Listed are 9 crystals of space group P-1 that contain oxygen together with their formation energy, maximum atomic spin moment and volume per atom. The values were calculated in VASP with PBE+U.

```
crystal,formation energy (eV/atom),max. spin moment of an atom (μB),volume per atom (Å³)
Li3Mn2Ni2O8,-1.816,3.15,9.5
Ni2B2O5,-2.145,1.81,9.6
V2CuO4,-2.075,1.85,11.1
Mn3ReO6,-2.000,4.60,11.4
MnCuMo2O8,-1.855,4.53,13.5
VZn2BiO6,-1.988,0.00,13.7
VTl2I6O18,-1.060,1.02,17.0
NiCu2I6O18,-0.832,1.79,19.1
Cs4FeO3,-1.402,3.66,28.2
```

The highest formation energy in the table belongs to NiCu2I6O18 (-0.832 eV/atom), the lowest to Ni2B2O5 (-2.145 eV/atom). Crystals with a larger volume per atom tend, on the whole, to have a higher formation energy as well. Mn3ReO6 and Li3Mn2Ni2O8 illustrate that the relation is not strict: Mn3ReO6 has the larger volume per atom of the two (11.4 Å³ against 9.5 Å³), yet the lower formation energy (-2.000 eV/atom against -1.816 eV/atom).